Substitution energy, distance to the site's neighbours and gap between filled and empty levels of point defects in crystals that contain titanium

The table below lists the substitution energy, distance to the site's neighbours and gap between filled and empty levels of 11 point defects in crystals that contain titanium, all calculated with PBE in VASP.

```
crystal	crystal structure	defect	substitution energy (eV)	mean distance to neighbours (Å)	gap between filled and empty levels (eV)
HfTiNi2Sn2	Pmn2_1	Bi-doped, cell of 24 atoms	0.894	2.90	0.00
Sr2TiSnO6	I4/m	Ga-doped, cell of 40 atoms	1.196	2.03	0.00
NaTiCu3Se4	P-43m	Mg-doped, cell of 36 atoms	1.221	2.60	0.00
Li2TiWO6	R3	V-doped, cell of 40 atoms	2.059	1.93	0.00
TiMnO3	R-3	V-doped, cell of 40 atoms	2.290	1.98	0.22
HfTi3O8	Cmmm	V-doped, cell of 24 atoms	2.351	1.95	0.07
BaTiO3	Amm2	V-doped, cell of 30 atoms	2.431	1.91	0.30
Mg2TiGeO6	R3	Li-doped, cell of 40 atoms	3.554	2.19	0.00
Ba2ZrTiO6	Fm-3m	Pb-doped, cell of 40 atoms	4.043	2.91	2.30
TiO2	P4_2/mnm	Ge-doped, cell of 24 atoms	4.487	1.93	1.74
ZrHf2TiO8	Pm	N-doped, cell of 24 atoms	5.587	2.13	0.64
```

As a rule, crystals with a larger gap between filled and empty levels also have a higher substitution energy, though there are exceptions. Compared with Li-doped Mg2TiGeO6, V-doped TiMnO3 has the larger gap between filled and empty levels (0.22 eV against 0.00 eV), yet its substitution energy of 2.290 eV is lower than the 3.554 eV of Li-doped Mg2TiGeO6. Pb-doped Ba2ZrTiO6 and N-doped ZrHf2TiO8 form another exception: Pb-doped Ba2ZrTiO6 has the larger gap between filled and empty levels (2.30 eV against 0.64 eV), yet its substitution energy of 4.043 eV is lower than that of N-doped ZrHf2TiO8, which is 5.587 eV.

Here the defects carry no charge, and atoms are taken from or given to the pure elements.